The table below covers 11 point defects in crystals that contain aluminium. The change in volume per atom, distance to the site's neighbours and substitution energy in it were calculated with SevenNet-0, using SevenNet 0.13.0.

```
crystal	crystal structure	defect	change in volume (%)	mean distance to neighbours (Å)	substitution energy (eV)
Al2NiRu	Heusler	Au-doped, cell of 32 atoms	1.57	2.6580	0.84
AlGa4In3P8	Pm	Ru-doped, cell of 32 atoms	-0.71	2.2840	0.55
Al5SbAs4	I-4	Sn-doped, cell of 40 atoms	-0.07	2.6200	0.79
AlGaAsN	P3m1	Cd-doped, −1% biaxial strain in the (0001) plane, cell of 36 atoms	1.78	2.3166	1.56
Al2AsP	P-3m1	Be-doped, cell of 48 atoms	-0.71	2.6086	0.94
AlGa3Sb4	Amm2	Te-doped, cell of 32 atoms	0.66	2.8105	-0.33
AlIn5P6	P-4m2	Te-doped, cell of 24 atoms	3.17	2.8629	0.25
Al2Se3	R3	As-doped, cell of 40 atoms	0.02	2.5460	0.98
Al2Au	antifluorite	Zn-doped, cell of 48 atoms	-0.15	2.6162	1.31
MgAl2O4	Cmcm	H-doped, cell of 70 atoms	0.88	2.0724	5.62
Sc2AlInN4	C2/m	Ga-doped, cell of 32 atoms	0.79	2.2108	2.02
```

- Among these crystals, H-doped MgAl2O4 has the highest substitution energy, 5.62 eV, while Te-doped AlGa3Sb4 has the lowest, -0.33 eV.
- There's a tendency here in the other direction. Where the substitution energy is higher, the distance to the site's neighbours is usually smaller.
- If you compare Zn-doped Al2Au with Ru-doped AlGa4In3P8, it goes against the trend. Zn-doped Al2Au has the higher substitution energy (1.31 eV against 0.55 eV), and still its distance to the site's neighbours (2.6162 Å) is larger than that of Ru-doped AlGa4In3P8 (2.2840 Å).

All defects here carry no charge. Their energies assume that atoms are exchanged with the pure elements.